Below you'll find substitution energy, distance to the site's neighbours and gap between filled and empty levels for 12 point defects in crystals that contain fluorine. These are calculated values. I used the unnamed code with r2SCAN.

| crystal | crystal structure | defect | substitution energy (eV) | mean distance to neighbours (Å) | gap between filled and empty levels (eV) |
|---|---|---|---|---|---|
| Ca3PbF8 | P4/mmm | Au-doped, cell of 48 atoms | 5.782 | 2.416 | 0.000 |
| CaF2 | fluorite | S-doped, cell of 48 atoms | 7.617 | 2.640 | 0.000 |
| MnNiF6 | R-3 | Mg-doped, cell of 32 atoms | 1.139 | 1.967 | 0.016 |
| Li4Co3OF8 | Cm | Mn-doped, cell of 48 atoms | -1.156 | 2.026 | 0.074 |
| CaClF | P6_3/mmc | Sc-doped, cell of 24 atoms | 2.133 | 2.125 | 0.862 |
| MgInAg2F7 | Imma | Al-doped, cell of 44 atoms | -4.330 | 1.816 | 1.873 |
| KZnF3 | cubic perovskite | Cd-doped, cell of 40 atoms | 0.920 | 2.169 | 4.404 |
| KCaCO3F | P-6m2 | Rb-doped, cell of 28 atoms | 0.136 | 2.885 | 4.979 |
| BaMgF4 | Cmc2_1 | Zn-doped, cell of 24 atoms | 3.668 | 2.038 | 6.770 |
| MgF2 | rutile | H-doped, cell of 24 atoms | 5.442 | 1.964 | 6.914 |
| KNaMg2F6 | P4/mmm | Rb-doped, cell of 40 atoms | 0.201 | 2.849 | 7.611 |
| LiF | rock salt | H-doped, cell of 54 atoms | 5.529 | 2.003 | 8.095 |

The mean gap between filled and empty levels is 5.792 eV for the 4 crystals that contain magnesium. For all others it is 2.304 eV. Gap between filled and empty levels and substitution energy don't seem related here. Neither one tells you much about the other. All defects here are neutral, and the energies refer to exchange of atoms with the pure elements.